Point defects in crystals that contain nickel: density of states near the Fermi level, distance to the site's neighbours and change in volume per atom

We use VASP 6.6.1 to calculate, with PBEsol, the density of states near the Fermi level, distance to the site's neighbours and change in volume per atom of 19 point defects in crystals that contain nickel. The table collects the results.

| crystal | crystal structure | defect | DOS within 0.4 eV of the Fermi level (states/eV per atom) | mean distance to neighbours (Å) | change in volume (%) |
|---|---|---|---|---|---|
| MnFeNi | P3m1 | 25% Cr | 1.32 | 2.44 | 1.0 |
| ScNi3 | Cu3Au type | 8.33% Co | 0.96 | 2.58 | 0.0 |
| NiSbS | P2_13 | As-doped, cell of 24 atoms | 0.46 | 2.42 | −1.4 |
| Al3NiPtRh | Amm2 | Au-doped, cell of 24 atoms | 0.41 | 2.66 | 2.5 |
| CoNi3Si8 | Pm-3m | 12.5% As | 0.28 | 2.40 | 3.7 |
| Ni2B | I4/mcm | 12.5% Ga | 0.69 | 2.28 | 5.2 |
| Ni2Pd4Ge3 | Amm2 | 25% Li | 0.22 | 2.56 | −3.2 |
| CoNiPt2 | Pmmm | 12.5% Al | 1.21 | 2.66 | 0.6 |
| Fe5Co2Ni3 | P4/mmm | 10% Zn | 0.99 | 2.49 | 0.6 |
| NiPdSiGe | Pmm2 | 25% Cu | 0.35 | 2.64 | 1.3 |
| FeNi3 | I4/mmm | 12.5% Cu | 1.02 | 2.48 | 0.0 |
| Al6CoNi | P-6m2 | 4.17% Zn | 0.32 | 2.43 | −0.4 |
| Hf6Ni16Ge7 | Fm-3m | As-doped, cell of 29 atoms | 0.57 | 2.34 | 0.0 |
| AlTlNi6N2 | P4/mmm | 8.33% Zn | 0.51 | 1.99 | 2.6 |
| MnNi3 | Cu3Au type | Ga-doped, cell of 32 atoms | 1.02 | 2.49 | 0.3 |
| Co3NiSi8 | Pm-3m | 6.25% As | 0.25 | 2.33 | 1.1 |
| MgNi | CsCl type | Pt-doped, cell of 32 atoms | 0.47 | 2.65 | 1.0 |
| ZnAl4Ni | I422 | Fe-doped, cell of 24 atoms | 0.40 | 2.51 | −0.2 |
| FeCoNiPt | Pmmm | 12.5% Pd | 0.84 | 2.62 | 1.3 |

We see no clear link between the distance to the site's neighbours and the density of states near the Fermi level here. With a distance to the site's neighbours of 2.58 Å for ScNi3 with 8.33% Co and 2.56 Å for Ni2Pd4Ge3 with 25% Li, the two are close. Their density of states near the Fermi level is not: 0.96 states/eV per atom and 0.22 states/eV per atom. The 3 crystals that contain platinum have a mean distance to the site's neighbours of 2.65 Å, while the others average 2.44 Å.